C-axis Drude plasma energy, Fermi velocity and lattice parameter a of crystals of space group I4/mmm that contain palladium, calculated values

This brief covers 6 crystals of space group I4/mmm that contain palladium. Their c-axis Drude plasma energy, Fermi velocity and lattice parameter a, as listed in the table, were calculated with PBEsol in the unnamed plane-wave code.

| crystal | c-axis Drude plasma energy (eV) | mean Fermi velocity (×10⁵ m/s) | a (Å) |
|---|---|---|---|
| CuPd2 | 5.6 | 3.109 | 2.708 |
| Au3Pd | 7.2 | 9.175 | 4.062 |
| TiPd2 | 3.2 | 3.303 | 3.227 |
| Cu3Pd | 7.5 | 7.784 | 3.691 |
| NbPd2 | 4.5 | 3.331 | 3.341 |
| Ag3Pd | 7.6 | 9.839 | 4.032 |

In general, the Fermi velocity is higher where the lattice parameter a is larger, although the trend is not strict. The tendency does not hold for Au3Pd compared with Ag3Pd. Although the lattice parameter a of Au3Pd is larger, 4.062 Å as opposed to 4.032 Å, its Fermi velocity of 9.175 ×10⁵ m/s is lower than the 9.839 ×10⁵ m/s of Ag3Pd.